**Computed formation energy and maximum atomic spin moment for crystals of three elements**

The table lists the formation energy and maximum atomic spin moment of 10 crystals of three elements, calculated with PBE in SIESTA. The mean atomic mass is not a calculated result but follows directly from the chemical formula.

| crystal | structure | formation energy (eV/atom) | mean atomic mass (u) | max. spin moment of an atom (μB) |
|---|---|---|---|---|
| AlCo2Ni | Pmmm | −0.17 | 50.9 | 1.114 |
| CsMnF3 | cubic perovskite | −2.85 | 49.0 | 4.593 |
| CrMo3N4 | P2/m | −0.60 | 49.5 | 0.582 |
| VWSi4 | Amm2 | −0.14 | 57.9 | 0.455 |
| ZrCr3N4 | R-3m | −0.91 | 37.9 | 2.773 |
| Fe2CoPd3 | Amm2 | 0.02 | 81.6 | 2.965 |
| MnCdS2 | R3m | −0.65 | 57.9 | 4.515 |
| MnZnO2 | P1 | −1.48 | 38.1 | 4.291 |
| Fe4Co3Ni | Cmmm | −0.05 | 57.4 | 2.847 |
| TaIn6Mo | P4/mmm | 0.30 | 120.7 | 1.086 |

The formation energy ranges from −2.85 eV/atom for CsMnF3 to 0.30 eV/atom for TaIn6Mo. Crystals with a higher mean atomic mass tend to have a higher formation energy as well. CsMnF3 and ZrCr3N4 run against this tendency. The mean atomic mass of CsMnF3 is higher (49.0 u against 37.9 u), yet its formation energy is lower (−2.85 eV/atom against −0.91 eV/atom). CsMnF3 and CrMo3N4 have nearly the same mean atomic mass (49.0 u and 49.5 u) but clearly different values of formation energy (−2.85 eV/atom and −0.60 eV/atom).